This table covers 11 crystals of space group C2/m. For each it gives effective hole mass, minimum direct gap and mean nearest-neighbour distance, as calculated with PBEsol using VASP 6.6.1.

```
crystal,hole mass (mₑ),minimum direct gap (eV),mean nearest-neighbour distance (Å)
Ba2Nb2O7,2.567,4.4,1.99
Tl2CO3,2.101,2.5,1.77
VPO5,2.224,2.0,1.55
ZrGe3O8,1.518,1.9,1.91
Sc4GaInN6,0.537,1.5,2.19
Y2Sc2GaN5,0.468,1.2,2.18
K4CuAgP2,1.852,1.2,2.79
K4AgAuBi2,1.161,1.1,3.17
Sc3Al2InN6,0.287,0.8,2.11
Bi4BrNO4,0.980,0.5,2.31
SrYbMg4Bi4,0.083,0.4,2.98
```

Of these crystals, K4AgAuBi2 has the largest mean nearest-neighbour distance, at 3.17 Å. VPO5 has the smallest mean nearest-neighbour distance, at 1.55 Å. Most pairs of crystals follow one pattern. The one with the larger mean nearest-neighbour distance has the smaller minimum direct gap. K4CuAgP2 and Sc3Al2InN6 go against this. The mean nearest-neighbour distance of K4CuAgP2 is larger, 2.79 Å against 2.11 Å. Yet its minimum direct gap is larger, 1.2 eV against 0.8 eV.